Table of maximum shift of a host atom, outward shift of the neighbours and defect formation energy for titanium vacancies

The table below lists the maximum shift of a host atom, outward shift of the neighbours and defect formation energy of 11 titanium vacancies, all calculated with PET-OMat-S in UPET 0.3.1.

| crystal | crystal structure | defect | max. shift of a host atom (Å) | mean outward shift of neighbours (Å) | defect formation energy (eV) |
|---|---|---|---|---|---|
| BaTiO3 | Cmm2 | Ti vacancy, +2.4% biaxial strain in the (110) plane, cell of 29 atoms | 0.4 | 0.304 | 13.32 |
| Ti3SeS5 | – | Ti vacancy (next to 6 S), sheet, cell of 26 atoms | 1.4 | 0.303 | 5.57 |
| Ti2Ni | antifluorite | Ti vacancy, cell of 23 atoms | 0.2 | 0.131 | 1.11 |
| HfTi3C2N2 | P4/mmm | Ti vacancy (next to 2 C and 4 N), cell of 31 atoms | 0.1 | 0.100 | 4.59 |
| TiNbAlC | P-3m1 | Ti vacancy, cell of 31 atoms | 0.1 | 0.087 | 5.08 |
| Ti4AlInC2 | P-6m2 | Ti vacancy (site 2 of 2), cell of 31 atoms | 0.1 | 0.085 | 4.63 |
| HfTi2CN2 | P3m1 | Ti vacancy (next to 3 C and 3 N), cell of 23 atoms | 0.1 | 0.080 | 5.35 |
| TiTaNb2C4 | P2/m | Ti vacancy, cell of 31 atoms | 0.1 | 0.044 | 5.33 |
| TiBe3 | R-3m | Ti vacancy (16-fold site), cell of 35 atoms | 0.1 | 0.015 | 2.00 |
| Ti4Pt4SiGe3 | Amm2 | Ti vacancy (site 1 of 3), cell of 23 atoms | 0.0 | 0.011 | 3.80 |
| TiAl4Cu | I-4m2 | Ti vacancy, cell of 23 atoms | 0.1 | -0.015 | 1.59 |

- There is a tendency in the table: a larger outward shift of the neighbours mostly comes with a larger maximum shift of a host atom.
- An example that breaks the trend is the Ti vacancy in BaTiO3, which has a larger outward shift of the neighbours than the Ti vacancy in Ti3SeS5 (0.304 Å and 0.303 Å) but a maximum shift of a host atom that is smaller (0.4 Å and 1.4 Å).
- The largest outward shift of the neighbours belongs to the Ti vacancy in BaTiO3 (0.304 Å), the smallest outward shift of the neighbours to the Ti vacancy in TiAl4Cu (-0.015 Å).

The defect energies are for neutral defects, with atoms exchanged with the pure elements.